### Defect formation energy and density of states near the Fermi level of point defects in crystals that contain iridium

With LDA in VASP, the defect formation energy and density of states near the Fermi level were calculated for 9 point defects in crystals that contain iridium. The table collects the results.

| crystal | crystal structure | defect | defect formation energy (eV) | DOS within 0.4 eV of the Fermi level (states/eV per atom) |
|---|---|---|---|---|
| AlIr | CsCl type | N interstitial, cell of 33 atoms | 2.847 | 0.2 |
| Al3Rh2Ir | Cmmm | Al-on-Ir antisite, cell of 24 atoms | 2.291 | 0.3 |
| TiIrO4 | Cmmm | O vacancy (next to 1 Ir and 2 Ti), cell of 23 atoms | 4.330 | 0.4 |
| RhIr3O8 | Cmmm | Ir vacancy (site 2 of 2), cell of 23 atoms | 4.197 | 0.5 |
| Ti4NbIr2Re | R-3m | Ti vacancy (14-fold site), cell of 31 atoms | 1.491 | 0.6 |
| IrRu | WC type | Ru vacancy, cell of 35 atoms | 1.913 | 0.9 |
| CeIr2Si2 | P4/nmm | Si vacancy (4-fold site), cell of 29 atoms | 2.357 | 1.2 |
| PtIr | R-3m | Pt vacancy, cell of 31 atoms | 1.147 | 1.2 |
| CoIrRu | P3m1 | Ru-on-Co antisite, cell of 27 atoms | -0.126 | 1.3 |

On the whole, defect formation energy and density of states near the Fermi level move in opposite directions: where the defect formation energy is higher, the density of states near the Fermi level tends to be lower. Not every pair follows this. The Si vacancy in CeIr2Si2 has a higher defect formation energy than the Ti vacancy in Ti4NbIr2Re, 2.357 eV against 1.491 eV, yet its density of states near the Fermi level is higher: 1.2 states/eV per atom against 0.6 states/eV per atom. At the top end of the density of states near the Fermi level range stands the Ru-on-Co antisite in CoIrRu with 1.3 states/eV per atom. The bottom end is the N interstitial in AlIr with 0.2 states/eV per atom.

All defects are taken as neutral. Their energies refer to exchange of atoms with the pure elements.